Calculated band gap and volume per atom of crystals that contain phosphorus

The table lists the band gap and volume per atom of 9 crystals that contain phosphorus, calculated with LDA in VASP 6.6.1. The mean atomic mass given for each crystal follows from its formula alone.

| crystal | structure | band gap (eV) | volume per atom (Å³) | mean atomic mass (u) |
|---|---|---|---|---|
| GaP | rock salt | 0.0 | 16.10 | 50.35 |
| InP3 | R-3m | 0.0 | 19.13 | 51.94 |
| YPd2P2 | I4/mmm | 0.0 | 15.71 | 72.74 |
| ZrP2 | Pnma | 0.0 | 15.96 | 51.06 |
| Ca3AsP | Pm-3m | 0.2 | 28.28 | 45.23 |
| BP | P6_3/mmc | 0.6 | 17.22 | 20.89 |
| ZnSnP2 | I-42d | 0.8 | 21.73 | 61.51 |
| ZnGeP2 | I-42d | 1.1 | 19.22 | 49.99 |
| GaP | wurtzite | 1.3 | 19.61 | 50.35 |

Crystals with a larger volume per atom generally have a larger band gap as well, though not without exception. The tendency does not hold for Ca3AsP and ZnGeP2. Although Ca3AsP has a larger volume per atom (28.28 Å³, against 19.22 Å³ for ZnGeP2), its band gap of 0.2 eV is smaller than the 1.1 eV of ZnGeP2. Volumes from LDA tend to be a little smaller than measured ones, which makes the densities slightly high.